The table below lists the outward shift of the neighbours, defect formation energy and maximum shift of a host atom of 12 point defects in crystals that contain phosphorus. I calculate all values with MACE-MPA-0+D3(BJ) in MACE 0.3.16.

```
crystal     crystal structure                                                                                 defect  mean outward shift of neighbours (Å)  defect formation energy (eV)  max. shift of a host atom (Å)
Al5AsP4                   I-4                                                    Al-on-As antisite, cell of 40 atoms                                  0.07                           3.0                          0.070
Ca4BiPO                  I4mm                                                            O vacancy, cell of 34 atoms                                  0.07                           6.9                          0.112
Al2Ga2BP5                 R3m                                       P-on-Ga antisite (site 2 of 2), cell of 30 atoms                                 −0.11                           1.4                          0.120
GaIn2P3                  P3m1                             Ga-on-P antisite (next to 1 Ga and 3 In), cell of 24 atoms                                  0.04                           1.4                          0.122
Ga4SbAs2P                Pmm2                                      Sb-on-As antisite (site 2 of 2), cell of 32 atoms                                  0.13                           0.6                          0.161
In5SbP4                   I-4                                             In vacancy (next to 4 P), cell of 29 atoms                                 −0.24                           2.7                          0.249
AlInAsP                  P3m1                                                           In vacancy, cell of 35 atoms                                 −0.42                           2.0                          0.582
Al2GaAs2P                P3m1  As vacancy (next to 4 Al), +1.5% biaxial strain in the (0001) plane, cell of 23 atoms                                 −0.32                           3.6                          0.589
Ga4InP5                  Imm2                                    P vacancy (next to 2 Ga and 2 In), cell of 29 atoms                                 −0.41                           1.7                          0.600
Cd2PCl                    R3m                                                     Cl-on-P antisite, cell of 28 atoms                                  0.06                          −2.2                          0.729
Al2In3AsP4                R3m                                             Al vacancy (site 1 of 2), cell of 29 atoms                                 −0.59                           3.6                          2.038
Ga5Sb2As2P                R3m                                             Ga vacancy (site 2 of 5), cell of 29 atoms                                 −0.49                           1.8                          2.136
```

- On the whole, the outward shift of the neighbours falls as the maximum shift of a host atom rises: where the maximum shift of a host atom is larger, the outward shift of the neighbours tends to be smaller.
- Against this tendency, the Cl-on-P antisite in Cd2PCl has a larger maximum shift of a host atom than the In vacancy in In5SbP4 (0.729 Å against 0.249 Å) and yet a larger outward shift of the neighbours (0.06 Å against −0.24 Å).
- Of all the crystals here, the Ga vacancy in Ga5Sb2As2P comes out with the largest maximum shift of a host atom (2.136 Å), while the Al-on-As antisite in Al5AsP4 has the smallest (0.070 Å).

The defect energies are for neutral defects, with atoms exchanged with the pure elements.